## Density of states near the Fermi level and work function for a set of films that contain nickel

The table lists the density of states near the Fermi level and work function of 10 films that contain nickel, calculated with r2SCAN in VASP. The geometries come from an earlier relaxation with PBE.

| crystal | crystal structure | film | DOS within 0.2 eV of the Fermi level (states/eV per atom) | work function (eV) |
|---|---|---|---|---|
| Al3NiCuIr(110) | P4mm | 6.3 Å | 0.5 | 4.9 |
| Co3Ni2Si10(001) | C2/m | 8.1 Å | 0.5 | 4.9 |
| CoNiIrSi6(100) | I4mm | 3.9 Å | 0.4 | 4.7 |
| NiCu5(010) | C2/m | 7.2 Å | 0.4 | 4.6 |
| Nb3Ni2(110) | – | 12 Å, Ni at the surface | 1.2 | 4.1 |
| CoNiPt2(110) | Pmmm | 4.4 Å | 1.0 | 5.2 |
| LaNiBN(001) | P4/nmm | 14.9 Å | 0.5 | 2.2 |
| Ni2SiGe(110) | Pmm2 | 4.6 Å | 0.4 | 4.8 |
| Ta5Al4Ni6(110) | – | 11 Å, Al at the surface | 0.7 | 4.2 |
| NiSi2(111) | fluorite | 9.4 Å | 0.3 | 4.6 |

Between the work function and the density of states near the Fermi level there is no clear relation in this data. Mean density of states near the Fermi level: 0.4 states/eV per atom for the 4 crystals that contain silicon, 0.7 states/eV per atom for the rest.